**The gap between filled and empty levels, outward shift of the neighbours and maximum shift of a host atom of point defects in crystals that contain cadmium**

The table lists 9 point defects in crystals that contain cadmium. For each one it gives the gap between filled and empty levels, outward shift of the neighbours and maximum shift of a host atom. All values were calculated with r2SCAN in the unnamed plane-wave code.

```
crystal,crystal structure,defect,gap between filled and empty levels (eV),mean outward shift of neighbours (Å),max. shift of a host atom (Å)
ZnCd5Se3S3,P3m1,"Se vacancy (site 2 of 3), cell of 47 atoms",1.28,-0.46,0.781
Mg2Cd3Se4S,Imm2,"Se vacancy (next to 3 Cd and 1 Mg), cell of 29 atoms",2.07,-0.33,0.637
Zn2CdHgS4,Cm,"S vacancy (next to 3 Cd and 1 Zn), +1% biaxial strain in the (10-10) plane, cell of 31 atoms",1.47,-0.25,0.499
Mg2ZnCdO4,Cm,"Mg-on-Cd antisite, cell of 32 atoms",1.83,-0.18,0.199
Ga2CdSe4,I-4,"Se vacancy, cell of 34 atoms",2.01,-0.16,0.644
Zn2CdO3,Cmc2_1,"O vacancy (site 2 of 3), cell of 23 atoms",1.22,-0.13,0.442
Zn5CdTeSe5,Cm,"Zn vacancy (site 3 of 5), cell of 35 atoms",0.00,-0.08,0.199
MgCd5S6,P3m1,"Cd-on-Mg antisite, cell of 48 atoms",1.81,0.07,0.090
CdHgSeS,P3m1,"Se-on-Hg antisite, cell of 36 atoms",0.41,0.09,0.115
```

At the top for maximum shift of a host atom stands the Se vacancy in ZnCd5Se3S3, with 0.781 Å. At the bottom stands the Cd-on-Mg antisite in MgCd5S6, with 0.090 Å. The outward shift of the neighbours and the maximum shift of a host atom tend to move in opposite directions. Where the outward shift of the neighbours is larger, the maximum shift of a host atom is usually smaller. Not every crystal fits. The Se vacancy in Ga2CdSe4 has a larger outward shift of the neighbours than the S vacancy in Zn2CdHgS4, -0.16 Å against -0.25 Å. Yet its maximum shift of a host atom is larger, 0.644 Å against 0.499 Å.